# Crystals that contain bromine, with calculated band gaps

Calculations with AM05 in Elk 10.4.9 gave the band gaps shown here. The table contains 6 crystals that contain bromine. These calculations start from structures relaxed with PBEsol. The mean atomic mass follows directly from the formula of each crystal.

```
crystal         structure  mean atomic mass (u)  band gap (eV)
K2PdBr4            P4/mmm                 72.03           1.18
CuBr          zinc blende                 71.72           0.55
Ag2PdBr4           P4/mmm                 91.68           0.22
SrCaPBr            P4/mmm                 59.64           0.00
ScV2BrN2            P-6m2                 42.46           0.00
Sr2Ca2AsPBr2       I4/mmm                 65.14           0.00
```

The mean atomic mass is almost equal for K2PdBr4 (72.03 u) and CuBr (71.72 u). The band gap is 1.18 eV for K2PdBr4 and 0.55 eV for CuBr. As a rule, a higher mean atomic mass comes with a larger band gap. The trend is clear but not strict. Ag2PdBr4 and K2PdBr4 go against this tendency. Ag2PdBr4 has the higher mean atomic mass of the two (91.68 u against 72.03 u). Yet its band gap is smaller (0.22 eV against 1.18 eV).